## Density of states near the Fermi level and maximum atomic spin moment of crystals that contain palladium, calculated values

I calculated the density of states near the Fermi level and maximum atomic spin moment of 6 crystals that contain palladium with PBE in FLEUR. The results are in the table.

| crystal | structure | DOS within 0.2 eV of the Fermi level (states/eV per atom) | max. spin moment of an atom (μB) |
|---|---|---|---|
| MnFe3CoPd3 | P-4m2 | 0.6 | 3.8 |
| MnFe2Pd3 | P4/mmm | 0.7 | 3.7 |
| Co3Pd | P-6m2 | 1.0 | 1.8 |
| Fe3Pd | Cu3Au type | 1.1 | 2.8 |
| Fe5Co2Ni2Pd | P4/mmm | 1.1 | 2.9 |
| NiPd | C2/m | 1.6 | 0.8 |

As a tendency, a larger maximum atomic spin moment goes with a lower density of states near the Fermi level. Compare Fe5Co2Ni2Pd with Co3Pd: maximum atomic spin moment 2.9 μB against 1.8 μB, density of states near the Fermi level 1.1 states/eV per atom against 1.0 states/eV per atom. The maximum atomic spin moment of Fe5Co2Ni2Pd is larger, and still its density of states near the Fermi level is higher. Of the crystals in the table, MnFe3CoPd3 has the largest maximum atomic spin moment, 3.8 μB, and NiPd the smallest maximum atomic spin moment, 0.8 μB.